## Films that contain lanthanum: density of states near the Fermi level and work function

Below are the calculated density of states near the Fermi level and work function of 8 films that contain lanthanum. All values were obtained with PBEsol in CP2K. The geometries used here had been relaxed with r2SCAN.

```
crystal,crystal structure,film,DOS within 0.2 eV of the Fermi level (states/eV per atom),work function (eV)
LaRhGe3(100),I4mm,6.6 Å,0.38,3.97
LaPd2Ge2(100),I4/mmm,6.5 Å,0.86,3.83
La5As4P(010),Immm,6.1 Å,0.05,3.53
LaMg2Zn2(100),I4/mmm,8.6 Å,0.80,3.26
La2Sb(100),I4/mmm,6.9 Å,1.48,2.84
LaScGe(100),I4/mmm,4.3 Å,1.18,2.69
La2InNi2(100),P4/mbm,11.3 Å,0.79,2.68
LaInO(100),P4/nmm,10.1 Å,0.25,2.34
```

The density of states near the Fermi level varies without clear dependence on the work function in this table.